The following values of band gap, electron affinity and ionisation energy were obtained by calculation for 10 films that contain arsenic. All calculations used HSE06@PBE as implemented in GPAW 26.7.0. Structural relaxation had been carried out earlier with PBE, not with the method of these calculations.

```
crystal            crystal structure    film  band gap (eV)  electron affinity (eV)  ionisation energy (eV)
Al2Ga2InAs5(010)                  Cm   6.2 Å           1.01                    4.52                     5.5
MgSnAs2(110)                   I-42d   6.5 Å           1.04                    4.47                     5.5
AlGa2As3(010)                   Imm2  18.3 Å           1.58                    3.84                     5.4
Al2GaAs2P(100)                 I-4m2   8.0 Å           1.83                    3.87                     5.7
AlGaInAs3(010)                    Cm   8.3 Å           1.84                    3.61                     5.5
Ga5InAs3P3(10-10)               P31m  12.0 Å           1.87                    3.66                     5.5
Al5GaAs6(10-10)                 P31m  18.2 Å           1.93                    3.67                     5.6
AlGa3As2P2(010)                   Cm   4.0 Å           2.52                    3.42                     5.9
Al4GaAs5(100)                   Imm2   4.1 Å           2.57                    3.42                     6.0
Al5As2P3(100)                   Imm2   4.0 Å           2.91                    3.44                     6.3
```

As a tendency, the crystals whose electron affinity is larger show a smaller band gap. Compared with AlGaInAs3(010), Al5GaAs6(10-10) has a larger electron affinity, 3.67 eV against 3.61 eV. Its band gap, however, is larger: 1.93 eV against 1.84 eV. The band gap ranges from 1.01 eV for Al2Ga2InAs5(010) to 2.91 eV for Al5As2P3(100). A mean band gap of 2.28 eV is found for the 4 crystals that contain phosphorus, and one of 1.66 eV for the others.